## Table of minimum direct gap and ionisation energy for sheets that contain hydrogen

The table lists the minimum direct gap and ionisation energy of 10 sheets that contain hydrogen, as calculated with PBE+D3(BJ) in VASP.

```
crystal           form  minimum direct gap (eV)  ionisation energy (eV)
Mg2H2O3       2 layers                     2.77                   3.788
MgZnH4O4  single layer                     2.51                   3.853
MgCdH4O4  single layer                     2.64                   4.213
CdH2O2        4 layers                     1.87                   4.301
MgH2O2    single layer                     3.27                   4.471
HC        single layer                     3.44                   4.708
SrH4O3        2 layers                     4.16                   6.275
ZrP2H2O6  single layer                     4.33                   6.535
CaHBr         2 layers                     4.21                   6.873
ZrV2H2O6  single layer                     2.83                   7.810
```

Among the crystals listed, ZrP2H2O6 has the largest minimum direct gap, at 4.33 eV, and CdH2O2 the smallest, at 1.87 eV. A higher ionisation energy is in general accompanied by a larger minimum direct gap. The tendency is not followed by CdH2O2 and Mg2H2O3. Although the ionisation energy of CdH2O2 is higher (4.301 eV against 3.788 eV), its minimum direct gap is smaller than that of Mg2H2O3 (1.87 eV against 2.77 eV).